For 12 crystals of space group Pm-3n, we calculated the bulk modulus and mean nearest-neighbour distance with PBEsol, running the unnamed code. Here is what came out.

| crystal | bulk modulus (GPa) | mean nearest-neighbour distance (Å) |
|---|---|---|
| Zr3Al | 106 | 2.8201 |
| Nb3Bi | 174 | 2.7330 |
| Ta3Pb | 185 | 2.7328 |
| Nb3Si | 196 | 2.6052 |
| Ta3Ge | 204 | 2.6338 |
| V3Si | 208 | 2.3935 |
| Ta3Si | 211 | 2.6109 |
| Ta3Pd | 224 | 2.6432 |
| Nb3Ir | 239 | 2.6319 |
| AgMo3 | 246 | 2.5658 |
| RhMo3 | 285 | 2.5356 |
| GaRe3 | 310 | 2.5081 |

The mean nearest-neighbour distance is largest for Zr3Al and smallest for V3Si, with values of 2.8201 Å and 2.3935 Å. As a rough rule here, the larger the mean nearest-neighbour distance, the lower the bulk modulus. The trend does not hold for Ta3Pd compared with Nb3Si. With 2.6432 Å against 2.6052 Å, Ta3Pd has the larger mean nearest-neighbour distance, but its bulk modulus of 224 GPa is higher than that of Nb3Si, which is 196 GPa.